VASP 6.6.1 calculations at the mBJ level were carried out for 14 crystals of space group R-3, and the resulting band gaps are tabulated below. The crystal structures were relaxed beforehand with PBEsol. The mean atomic mass is not a result of the calculations but follows directly from the formula.

| crystal | mean atomic mass (u) | band gap (eV) |
|---|---|---|
| YCu3Te3 | 95 | 0.86 |
| Li16Nb2P8O | 21 | 2.08 |
| Li2NbBiO6 | 41 | 2.04 |
| TiNiO3 | 31 | 2.97 |
| Li16Ta2P8O | 27 | 2.34 |
| Cu2WSnO6 | 53 | 0.59 |
| LiTaO3 | 47 | 5.77 |
| YAlO3 | 33 | 6.31 |
| MgSnO3 | 38 | 4.44 |
| AgAsS2 | 62 | 1.46 |
| LiNbO3 | 30 | 4.75 |
| Li8ZrO6 | 16 | 6.14 |
| LiAsF6 | 24 | 8.01 |
| ZrCu2WO6 | 50 | 0.45 |

The largest band gap in the table is found for LiAsF6 (8.01 eV), the smallest for ZrCu2WO6 (0.45 eV). Crystals with a higher mean atomic mass tend to have a smaller band gap. An exception is formed by LiTaO3 and Li16Nb2P8O: the mean atomic mass of LiTaO3 (47 u) is higher than that of Li16Nb2P8O (21 u), yet its band gap (5.77 eV) is larger than that of Li16Nb2P8O (2.08 eV). The 3 crystals that contain copper have a mean band gap of 0.63 eV, the others one of 4.21 eV.